We calculated the volume per atom and density of 11 crystals of space group P2/m using SevenNet-0 as implemented in SevenNet 0.13.0. The table below collects the values. The mean atomic mass in the table was not a result of the calculations. It followed directly from the chemical formula.

```
crystal      mean atomic mass (u)  volume per atom (Å³)  density (g/cm³)
Mg4As2BrCl                   45.3                22.985             3.27
TiSi3O8                      21.7                 8.664             4.15
Sc3AlN4                      27.2                10.762             4.20
ScAlCu2O4                    32.9                11.630             4.69
MnCoP4                       39.6                13.123             5.01
Mg2ZnCd3Se6                  77.1                23.069             5.55
CsRbBi2F8                    65.7                19.597             5.57
HfGe2SnO8                    47.5                11.156             7.08
CrMo3N4                      49.5                 9.792             8.39
Ta3NbO8                      63.6                12.061             8.76
HfTiO                        80.8                13.663             9.82
```

The highest density belonged to HfTiO (9.82 g/cm³), the lowest to Mg4As2BrCl (3.27 g/cm³). Crystals with a higher mean atomic mass mostly had a higher density as well.

One exception was Mg2ZnCd3Se6 compared with CrMo3N4. Its mean atomic mass was higher, at 77.1 u versus 49.5 u, but its density, at 5.55 g/cm³, was lower than the 8.39 g/cm³ of CrMo3N4. What made Mg2ZnCd3Se6 less dense than CrMo3N4 was the space its atoms took up, 23.069 Å³ each compared with 9.792 Å³. Density is the mean atomic mass divided by the volume per atom, and the larger volume of Mg2ZnCd3Se6 outweighed the greater mass of its atoms. The comparison of Mg4As2BrCl with Sc3AlN4 turned up a further case. The mean atomic mass of Mg4As2BrCl was higher (45.3 u versus 27.2 u), and yet the density of Mg4As2BrCl was lower (3.27 g/cm³ versus 4.20 g/cm³). Mg4As2BrCl was less dense than Sc3AlN4 even though its atoms were heavier. The reason was space: each atom took up 22.985 Å³, against 10.762 Å³ in Sc3AlN4. Since density is the mean atomic mass divided by the volume per atom, the extra room more than offset the extra mass.